# Computed minimum direct gap and effective hole mass for selected crystals that contain zinc

The values in the table were not taken from experiment but calculated with GLLB-SC in GPAW 26.7.0: they gave the minimum direct gap and effective hole mass of 13 crystals that contain zinc. We took the crystal structures as previously relaxed with PBE. The mean atomic mass needed no calculation of the kind described above, since it followed from the formula alone.

```
crystal,structure,mean atomic mass (u),minimum direct gap (eV),hole mass (mₑ)
Zn4HgTe5,Imm2,110.0,1.042,0.171
Zn3Te2S,Cm,80.6,1.192,0.241
ZnCdTe2,R3m,108.2,1.194,0.192
ZnCd3Se4,P3m1,89.8,1.364,0.272
ZnCd2Se3,I-4m2,87.9,1.423,0.236
ZnBeCdTe3,P3m1,94.9,1.801,0.292
Zn2CdSe2S,Cm,72.2,1.938,0.316
Zn2Cd2SeS3,P3m1,66.3,2.147,0.406
Li2ZnSnSe4,I-4,64.2,2.759,0.507
ZnPbS2,R3m,84.2,2.828,0.714
ZnCdSn2O6,R3,51.1,2.908,3.433
MgZnCdS3,P3m1,49.7,3.075,0.591
ZnBeCdS3,P3m1,47.2,3.155,0.579
```

At one end of the range stood ZnCdSn2O6, with an effective hole mass of 3.433 mₑ, the largest effective hole mass in the table. At the other end stood Zn4HgTe5, with 0.171 mₑ. On the whole, the minimum direct gap was larger where the effective hole mass was larger. This did not hold for ZnPbS2 and ZnBeCdS3. Although the effective hole mass was larger for ZnPbS2 (0.714 mₑ) than for ZnBeCdS3 (0.579 mₑ), the minimum direct gap of ZnPbS2 (2.828 eV) was smaller than that of ZnBeCdS3 (3.155 eV).